**Computed formation energy and net spin moment per atom of selected crystals of space group P3m1**

The table below gives the formation energy and net spin moment per atom of 9 crystals of space group P3m1, calculated with PBEsol in VASP. Mean atomic masses are derived from the formulas and are not outputs of the calculations.

| crystal | formation energy (eV/atom) | net moment per atom (μB) | mean atomic mass (u) |
|---|---|---|---|
| Mn3TeSe2 | −0.020 | 1.6 | 75 |
| MnCo2Ni | 0.023 | 0.6 | 58 |
| YbMn2BiSb | −0.141 | 0.0 | 123 |
| EuSnSb2 | −0.124 | 1.7 | 129 |
| Ti2Si3Sn2C3 | 0.313 | 0.1 | 45 |
| NbCrN2 | −0.720 | 0.3 | 43 |
| HfTi4CrN6 | −1.707 | 0.2 | 42 |
| Co3Ni2Pd | 0.075 | 1.1 | 67 |
| Co5Ni4Pt | 0.045 | 1.1 | 72 |

No clear trend links the formation energy to the net spin moment per atom in the data shown. The highest formation energy in the table belongs to Ti2Si3Sn2C3, at 0.313 eV/atom, and the lowest to HfTi4CrN6, at −1.707 eV/atom.